With PBE in Quantum ESPRESSO 7.5, the minimum direct gap, formation energy and volume per atom were calculated for 14 crystals that contain oxygen. The table collects the results.

```
crystal             minimum direct gap (eV)  formation energy (eV/atom)  volume per atom (Å³)
Ta2O5 (Pmmn)                            3.0                      -2.838                 14.14
MgO2 (R-3m)                             2.3                      -1.612                 10.37
WMoO6 (P4mm)                            0.2                      -2.034                 14.45
NbBiH2O6 (R-3)                          1.2                      -1.222                  9.82
BaCaZr2O6 (Imm2)                        3.7                      -3.236                 14.20
BaLaGaO4 (I4mm)                         3.2                      -2.614                 14.58
Sr2TiSnO6 (P4/mmm)                      2.3                      -2.641                 13.05
CaSc2HfO6 (P4/mmm)                      1.8                      -2.802                 12.60
MgGa2O4 (spinel)                        3.2                      -2.109                 10.75
ZrO2 (rutile)                           3.6                      -3.395                 13.07
MgZnCd2O4 (Pm)                          0.5                      -1.487                 14.35
Si3GeO8 (Cmmm)                          3.6                      -2.328                  8.46
LiPO2 (R-3m)                            1.5                      -1.066                  9.90
LuYAl2O6 (Pmma)                         4.6                      -3.285                 10.19
```

As a tendency, formation energy drops as minimum direct gap grows. Entries with a larger minimum direct gap generally show a lower formation energy. For MgGa2O4 and CaSc2HfO6 the tendency is reversed: minimum direct gap 3.2 eV against 1.8 eV, formation energy -2.109 eV/atom against -2.802 eV/atom, so MgGa2O4 has the larger minimum direct gap but the higher formation energy.